Here 20 crystals of two elements are listed with elastic constant C12, density and maximum zone-centre phonon frequency without LO shift. These values were calculated in UPET with PET-OMAD-S. Unlike the other columns, the mean atomic mass follows directly from the formula.

| crystal | structure | C12 (GPa) | mean atomic mass (u) | density (g/cm³) | max. phonon at Γ, no LO shift (cm⁻¹) |
|---|---|---|---|---|---|
| LuPt3 | Cu3Au type | 153.9 | 190 | 19.24 | 146.40 |
| AgPt3 | Cu3Au type | 192.2 | 173 | 18.87 | 202.55 |
| La2Bi | I4/mmm | 23.3 | 162 | 8.15 | 141.73 |
| W3Si | Pm-3n | 146.7 | 145 | 16.34 | 323.16 |
| Cd2Bi | P6_3/mmc | 70.6 | 145 | 9.60 | 115.01 |
| Ag3Pt | P6_3/mmc | 120.5 | 130 | 13.35 | 190.97 |
| TaAg3 | Cu3Au type | 156.1 | 126 | 12.34 | 166.97 |
| ScIr | CsCl type | 137.0 | 119 | 12.15 | 210.95 |
| MgAu | CsCl type | 76.4 | 111 | 10.66 | 205.24 |
| SiSn9 | R3m | 28.5 | 110 | 5.49 | 308.02 |
| NbMo3 | R-3m | 172.4 | 95 | 10.00 | 258.55 |
| PbCl2 | fluorite | 29.1 | 93 | 5.56 | 171.70 |
| PtP2 | Pa-3 | 77.0 | 86 | 9.24 | 489.07 |
| Y4Se3 | R-3m | 29.9 | 85 | 5.66 | 218.94 |
| GaAs | wurtzite | 47.3 | 72 | 5.29 | 254.36 |
| Ni3Si | Cu3Au type | 184.9 | 51 | 8.17 | 338.66 |
| NbB2 | P6/mmm | 99.3 | 38 | 6.96 | 763.59 |
| Si9Ge | R3m | 53.5 | 33 | 2.67 | 499.82 |
| AlP | wurtzite | 60.2 | 29 | 2.35 | 431.66 |
| BeH2 | rutile | 101.7 | 4 | 1.10 | 1704.77 |

Where the density is higher, the elastic constant C12 is usually higher too. Compare La2Bi with BeH2. The density of La2Bi is higher: 8.15 g/cm³ against 1.10 g/cm³. The elastic constant C12 of La2Bi is lower: 23.3 GPa against 101.7 GPa. Another departure from the tendency involves Ag3Pt and Ni3Si. Of the two, Ag3Pt has the higher density (13.35 g/cm³ versus 8.17 g/cm³). Its elastic constant C12 is lower, however, with 120.5 GPa versus 184.9 GPa for Ni3Si. Of the crystals in the table, AgPt3 has the highest elastic constant C12, at 192.2 GPa. The lowest elastic constant C12 belongs to La2Bi, at 23.3 GPa. The crystals La2Bi and Ni3Si have nearly the same density, 8.15 g/cm³ and 8.17 g/cm³. Their elastic constant C12 differs clearly, with 23.3 GPa for La2Bi and 184.9 GPa for Ni3Si. Averaged over the 3 crystals that contain silver, the elastic constant C12 is 156.3 GPa. Averaged over the others, it is 87.7 GPa.